# Films that contain sulfur: electron affinity, ionisation energy, surface energy and mean nearest-neighbour distance

The numbers below are calculated, not measured. They give electron affinity, ionisation energy, surface energy and mean nearest-neighbour distance for 10 films that contain sulfur, from PBEsol runs in the unnamed code.

```
crystal           crystal structure    film  electron affinity (eV)  ionisation energy (eV)  surface energy (J/m²)  mean nearest-neighbour distance (Å)
KBiS2(11-20)                   R-3m  10.2 Å                    3.20                     4.4                  0.499                                2.803
Hg3SeS2(010)                     Cm  19.0 Å                    5.25                     5.4                  0.209                                2.530
Cd3Hg2SeS4(100)               I-4m2   6.3 Å                    4.40                     5.4                  0.369                                2.493
Cd3SeS2(100)                   Imm2   6.3 Å                    4.13                     5.8                  0.426                                2.490
CdHgS2(100)                  Pna2_1   3.6 Å                    4.14                     5.5                  0.243                                2.443
ZnCd2S3(100)                     C2  12.0 Å                    4.34                     6.0                  0.452                                2.369
ZrSO(101)                    P4/nmm   9.3 Å                    4.04                     5.3                  1.501                                2.262
BaSrZn2S2O2(010)               Amm2   7.7 Å                    2.68                     4.7                  0.785                                2.184
Be2CdHgS4(11-20)               P3m1   3.7 Å                    3.70                     6.1                  0.174                                2.170
PdS2(010)                      Pbca   8.4 Å                    4.88                     5.0                  0.637                                2.150
```

The highest surface energy in the table belongs to ZrSO(101) (1.501 J/m²). The lowest belongs to Be2CdHgS4(11-20) (0.174 J/m²). Surface energy and ionisation energy tend to go opposite ways. Where the surface energy is higher, the ionisation energy is usually lower.

The trend breaks for ZnCd2S3(100) and Hg3SeS2(010). Their surface energies are 0.452 J/m² and 0.209 J/m², their ionisation energies 6.0 eV and 5.4 eV. So ZnCd2S3(100) has the higher surface energy but a higher ionisation energy. Likewise for ZrSO(101) and KBiS2(11-20). For ZrSO(101) the surface energy is 1.501 J/m², for KBiS2(11-20) it is 0.499 J/m². So ZrSO(101) has the higher surface energy. But the ionisation energy of ZrSO(101) (5.3 eV) is higher than that of KBiS2(11-20) (4.4 eV). Of these crystals, 4 contain mercury. Their mean surface energy is 0.249 J/m², against 0.717 J/m² for the rest.